Poisson's ratio, refractive index, longitudinal speed of sound and mean nearest-neighbour distance in crystals of space group Cm

Calculations with PBEsol in the unnamed code provide the Poisson's ratio, refractive index, longitudinal speed of sound and mean nearest-neighbour distance of the 6 crystals of space group Cm compiled below. Whether each of these crystals can actually be made is not shown by such calculations. Some are known only on paper.

```
crystal       Poisson's ratio  long-wavelength refractive index  longitudinal speed of sound (km/s)  mean nearest-neighbour distance (Å)
ScInO3                  0.364                               2.2                               6.032                                 2.06
La2SiGeO7               0.381                               1.9                               5.434                                 1.81
CaMg2ZnCd2S6            0.385                               2.2                               4.776                                 2.44
NaYSeS                  0.233                               2.4                               4.583                                 2.79
Mg2Cd2SeS3              0.367                               2.3                               4.544                                 2.48
Ba2CuAgO3               0.341                               2.2                               3.603                                 2.04
```

The smallest mean nearest-neighbour distance in the table is that of La2SiGeO7 (1.81 Å), and the largest mean nearest-neighbour distance is that of NaYSeS (2.79 Å). In most cases, the mean nearest-neighbour distance is larger where the refractive index is higher.